Band gap and longitudinal speed of sound for crystals that contain gallium

For each of 10 crystals that contain gallium, the file records the band gap and longitudinal speed of sound as calculated with PBE using the unnamed code.

```
crystal                band gap (eV)  longitudinal speed of sound (km/s)
Sc3GaIn2N6 (R3)                  1.6                                 6.4
GaAgAsCl (I2_12_12_1)            0.4                                 3.0
ScGaAu2S4 (P-3m1)                0.8                                 3.9
Ga3InN4 (P-43m)                  0.8                                 6.6
GaInAsN (I2_12_12_1)             0.0                                 4.8
Ga2S3 (R-3c)                     0.3                                 5.3
Al3GaIn2N6 (P1)                  1.9                                 7.4
Ga6PN5 (P31m)                    1.2                                 6.9
AlGa3O6 (R3)                     3.0                                 7.7
AlGaFe2 (P4/mmm)                 0.0                                 6.4
```

AlGa3O6 has the highest longitudinal speed of sound of all entries, at 7.7 km/s. At the other end is GaAgAsCl, with 3.0 km/s. There is a broad tendency for a higher longitudinal speed of sound to go with a larger band gap.

The trend does not hold for AlGaFe2 and ScGaAu2S4. Although AlGaFe2 has the higher longitudinal speed of sound of the two (6.4 km/s versus 3.9 km/s), its band gap of 0.0 eV is smaller than that of ScGaAu2S4 (0.8 eV). A further case is GaInAsN, whose longitudinal speed of sound (4.8 km/s) is higher than that of GaAgAsCl (3.0 km/s) but whose band gap (0.0 eV) is smaller than that of GaAgAsCl (0.4 eV). Taking only the 3 crystals that contain aluminium, the mean longitudinal speed of sound comes to 7.2 km/s. The other crystals give a mean of 5.3 km/s.